## Calculated distance to the site's neighbours, change in volume per atom and substitution energy of point defects in crystals that contain mercury

For 9 point defects in crystals that contain mercury, we calculated the distance to the site's neighbours, change in volume per atom and substitution energy with PBE in the unnamed plane-wave code, and the results are collected in the table below.

```
crystal      crystal structure                                                              defect  mean distance to neighbours (Å)  change in volume (%)  substitution energy (eV)
HgS                     P6_3mc                                          Ga-doped, cell of 36 atoms                           2.3573                  -0.6                    -0.943
Cd2Hg2Te3Se                R3m                                          In-doped, cell of 32 atoms                           2.8733                   0.8                    -0.233
Hg3S2Cl2                 I2_13                                          Se-doped, cell of 28 atoms                           2.5504                   0.7                    -0.123
LaHg2                   P6/mmm  Sr-doped, −3% biaxial strain in the (0001) plane, cell of 36 atoms                           3.5532                   1.1                    -0.029
CdHg4TeSe4                Imm2                                          Tl-doped, cell of 30 atoms                           2.8825                   1.4                     0.203
CdHgTeSe                  P3m1                                          In-doped, cell of 36 atoms                           2.7919                   0.8                     0.216
GaInHgTe4                  I-4                                          Cd-doped, cell of 35 atoms                           2.8547                  -0.7                     0.584
AlInHgSe2S2                 C2                                          Ag-doped, cell of 35 atoms                           2.5823                  -0.5                     0.885
Hg2TeS                   P-4m2  P-doped, −0.5% biaxial strain in the (001) plane, cell of 32 atoms                           2.5054                  -0.3                     0.887
```

For these crystals, knowing the change in volume per atom gives little indication of the substitution energy.

The defects are neutral, and their energies refer to atoms exchanged with the pure elements.